## Computed mean nearest-neighbour distance, density of states near the Fermi level, density and formation energy: crystals of space group Immm that contain copper

The mean nearest-neighbour distance, density of states near the Fermi level, density and formation energy of 11 crystals of space group Immm that contain copper in this table come from r2SCAN calculations in VASP.

```
crystal     mean nearest-neighbour distance (Å)  DOS within 0.2 eV of the Fermi level (states/eV per atom)  density (g/cm³)  formation energy (eV/atom)
CuAgAu2Sn2                                 2.75                                                      0.315           11.557                       -0.04
CuPd3Sn2                                   2.68                                                      0.376           10.059                       -0.35
CuAg3Sn2                                   2.80                                                      0.315            8.839                        0.10
Ba2CuO3                                    2.20                                                      0.116            6.278                       -2.22
CuAu3Sn2                                   2.75                                                      0.313           12.782                       -0.06
Sr2CuO3                                    2.14                                                      0.116            5.455                       -2.34
NiCu2                                      2.49                                                      0.534            9.292                        0.04
AlCu2Ag2                                   2.65                                                      0.264            8.487                        0.04
Sr3Cu2O5                                   2.14                                                      0.225            5.565                       -2.18
NiCuAu2Sn2                                 2.68                                                      0.413           11.824                       -0.08
NiCuAg2Sn2                                 2.66                                                      0.434            8.888                        0.07
```

A higher density is mostly found in crystals whose mean nearest-neighbour distance is larger. Compare CuAg3Sn2 and NiCuAu2Sn2: the mean nearest-neighbour distance is larger for CuAg3Sn2 (2.80 Å, against 2.68 Å), but the density is lower (8.839 g/cm³, against 11.824 g/cm³). The mean nearest-neighbour distance barely separates NiCuAu2Sn2 from NiCuAg2Sn2 (2.68 Å, 2.66 Å). The density does: 11.824 g/cm³ for NiCuAu2Sn2, 8.888 g/cm³ for NiCuAg2Sn2.